The following table gives the calculated net spin moment per atom, density of states near the Fermi level and work function of 12 films with (10-10) faces. The calculations were carried out with PBE in GPAW 26.7.0.

```
crystal             crystal structure                     film  net moment per atom (μB)  DOS within 0.2 eV of the Fermi level (states/eV per atom)  work function (eV)
FeSe(10-10)                 NiAs type                    6.6 Å                      1.41                                                      1.037                 5.0
NiRu3(10-10)                        –   9 Å, Ni at the surface                      0.00                                                      1.607                 4.9
MnZnTe2(10-10)                  P-3m1                   14.2 Å                      1.20                                                      0.373                 4.8
CrSb(10-10)                 NiAs type                   13.9 Å                      1.44                                                      0.509                 4.8
FeRu4(10-10)                        –  12 Å, Fe at the surface                      0.48                                                      1.175                 4.7
CoCu(10-10)                     P-3m1                    6.5 Å                      0.84                                                      0.816                 4.7
MnNiTe2(10-10)                  P-3m1                    7.0 Å                      0.86                                                      0.629                 4.6
FeNi(10-10)                      R-3m                    5.1 Å                      1.81                                                      1.101                 4.6
CoAg(10-10)                      R-3m                    3.9 Å                      0.96                                                      1.587                 4.5
MnFeTe2(10-10)                  P-3m1                    3.6 Å                      1.59                                                      0.922                 4.5
Fe2Ni(10-10)                        –  10 Å, Fe at the surface                      2.02                                                      1.055                 4.2
Ti3TlAg2Ge3(10-10)                  –  12 Å, Tl at the surface                      0.03                                                      0.890                 3.6
```

Of all entries, the work function of FeSe(10-10) is the largest, with 5.0 eV. The work function of Ti3TlAg2Ge3(10-10) is the smallest, with 3.6 eV. No clear relation between the net spin moment per atom and the work function can be discerned in this table.